Crystals that contain potassium and their band gaps

Listed here are 6 crystals that contain potassium with their band gaps, calculated with G0W0@LDA in ABINIT. We took the structures from earlier relaxations with PBEsol. The mean atomic mass needs no calculation. It follows from the formula.

| crystal | structure | band gap (eV) | mean atomic mass (u) |
|---|---|---|---|
| KF | rock salt | 10.204 | 29 |
| KCl | rock salt | 8.214 | 37 |
| KBr | rock salt | 7.030 | 60 |
| KI | rock salt | 6.051 | 83 |
| KZrPBr2 | P-6m2 | 1.392 | 64 |
| KMgBi | P4/nmm | 0.752 | 91 |

The band gap tends to fall as the mean atomic mass rises. KI and KZrPBr2 go against this tendency. The mean atomic mass of KI is higher (83 u against 64 u), yet its band gap is larger (6.051 eV against 1.392 eV).